Crystals of space group P3m1 compared by minimum direct gaps

We calculate the minimum direct gaps of 8 crystals of space group P3m1 with r2SCAN in Quantum ESPRESSO and collect the values in the table below. The structures come from a prior relaxation with PBE. Unlike the other columns, the mean atomic mass follows directly from the formula.

```
crystal   mean atomic mass (u)  minimum direct gap (eV)
AlBPN                    20.69                    1.564
ScAl2BN4                 20.72                    2.745
Ti3CO8                   23.63                    3.245
Al2CS                    24.51                    2.521
YAlO3                    32.78                    3.524
CuScO2                   35.12                    1.767
YScO3                    36.37                    4.481
CsYWMoO8                 52.47                    4.600
```

A higher mean atomic mass tends to go with a larger minimum direct gap. CuScO2 breaks the pattern relative to Ti3CO8. Its mean atomic mass is higher (35.12 u against 23.63 u), and still its minimum direct gap is smaller (1.767 eV against 3.245 eV). The minimum direct gap peaks at 4.600 eV for CsYWMoO8 and bottoms out at 1.564 eV for AlBPN. Of the crystals, 3 contain yttrium. Their mean minimum direct gap is 4.202 eV, compared with 2.368 eV for the rest.